I calculated the ionisation energy and minimum direct gap of 9 films that contain oxygen with PBEsol, using Quantum ESPRESSO, and the values are collected in the table below.

| crystal | crystal structure | film | ionisation energy (eV) | minimum direct gap (eV) |
|---|---|---|---|---|
| AlHO2(010) | Pnma | 4.3 Å | 8.479 | 3.907 |
| BeO(11-20) | wurtzite | 6.7 Å | 7.236 | 5.838 |
| ZrHfO4(010) | – | 10 Å, O at the surface | 7.103 | 3.508 |
| Al2O3(100) | C2/m | 5.8 Å | 7.043 | 4.247 |
| AlGaO3(001) | C2/m | 22.2 Å | 6.708 | 1.981 |
| GaAgO2(110) | I-42d | 7.2 Å | 6.127 | 0.884 |
| MgTi2O5(001) | Cmcm | 15.0 Å | 6.126 | 2.649 |
| TaNO(001) | C2/m | 12.8 Å | 6.102 | 1.813 |
| TaCuO3(11-20) | R-3c | 5.2 Å | 5.695 | 2.076 |

I see a general trend: a larger minimum direct gap usually comes with a higher ionisation energy. An exception I noticed is TaCuO3(11-20): its minimum direct gap of 2.076 eV is above the 0.884 eV of GaAgO2(110), but its ionisation energy, 5.695 eV, is lower than the 6.127 eV I get for GaAgO2(110). I see this again for MgTi2O5(001) against AlGaO3(001). The values of 2.649 eV and 1.981 eV make MgTi2O5(001) the one with the larger minimum direct gap, whereas its ionisation energy, at 6.126 eV, is lower than the value for AlGaO3(001), 6.708 eV. BeO(11-20) comes out on top in minimum direct gap at 5.838 eV, while GaAgO2(110) sits at the bottom with 0.884 eV.